Zirconium-doped crystals: substitution energy, distance to the site's neighbours and change in volume per atom

Here we look at 9 zirconium-doped crystals. The table shows their substitution energy, distance to the site's neighbours and change in volume per atom. We calculated these values with PET-MAD-S 1.6+D3(BJ), using UPET 0.3.1.

```json
[
  {"crystal": "Y3Al2GaIn2N8", "crystal structure": "Cm", "defect": "Zr-doped, cell of 32 atoms", "substitution energy (eV)": -0.647, "mean distance to neighbours (Å)": 2.232, "change in volume (%)": -1.815},
  {"crystal": "HfSnS4", "crystal structure": "P3m1", "defect": "Zr-doped, cell of 24 atoms", "substitution energy (eV)": 0.013, "mean distance to neighbours (Å)": 2.564, "change in volume (%)": 0.080},
  {"crystal": "HfS2", "crystal structure": "CdI2 type", "defect": "Zr-doped, cell of 27 atoms", "substitution energy (eV)": 0.017, "mean distance to neighbours (Å)": 2.563, "change in volume (%)": 0.161},
  {"crystal": "HfIN", "crystal structure": "R-3m", "defect": "Zr-doped, cell of 24 atoms", "substitution energy (eV)": -0.030, "mean distance to neighbours (Å)": 2.179, "change in volume (%)": 0.293},
  {"crystal": "NbS3", "crystal structure": "P-1", "defect": "Zr-doped, cell of 32 atoms", "substitution energy (eV)": -1.734, "mean distance to neighbours (Å)": 2.611, "change in volume (%)": 0.556},
  {"crystal": "Sc3AlN4", "crystal structure": "I4/mmm", "defect": "Zr-doped, cell of 32 atoms", "substitution energy (eV)": 0.411, "mean distance to neighbours (Å)": 2.221, "change in volume (%)": 0.775},
  {"crystal": "TaNb3Sb4", "crystal structure": "Cm", "defect": "Zr-doped, cell of 32 atoms", "substitution energy (eV)": -1.149, "mean distance to neighbours (Å)": 2.855, "change in volume (%)": 0.973},
  {"crystal": "Sc3Zn2InO8", "crystal structure": "Cm", "defect": "Zr-doped, cell of 28 atoms", "substitution energy (eV)": 0.978, "mean distance to neighbours (Å)": 2.017, "change in volume (%)": 1.241},
  {"crystal": "TiS3", "crystal structure": "P2_1/m", "defect": "Zr-doped, cell of 32 atoms", "substitution energy (eV)": -0.991, "mean distance to neighbours (Å)": 2.612, "change in volume (%)": 1.766}
]
```

The substitution energy is highest for Zr-doped Sc3Zn2InO8. Its value is 0.978 eV. The substitution energy is lowest for Zr-doped NbS3. Its value is −1.734 eV. A pattern appears when we sort by substitution energy. As the substitution energy becomes higher, the distance to the site's neighbours mostly becomes smaller. Some crystals may break the pattern. Here is one exception. The substitution energy of Zr-doped HfSnS4 is 0.013 eV, and that of Zr-doped Y3Al2GaIn2N8 is −0.647 eV. So Zr-doped HfSnS4 has the higher substitution energy. But the distance to the site's neighbours of Zr-doped HfSnS4 is larger: 2.564 Å, compared with 2.232 Å for Zr-doped Y3Al2GaIn2N8. Two points about the defects. They carry no charge. Their energies are for atoms exchanged with the pure elements.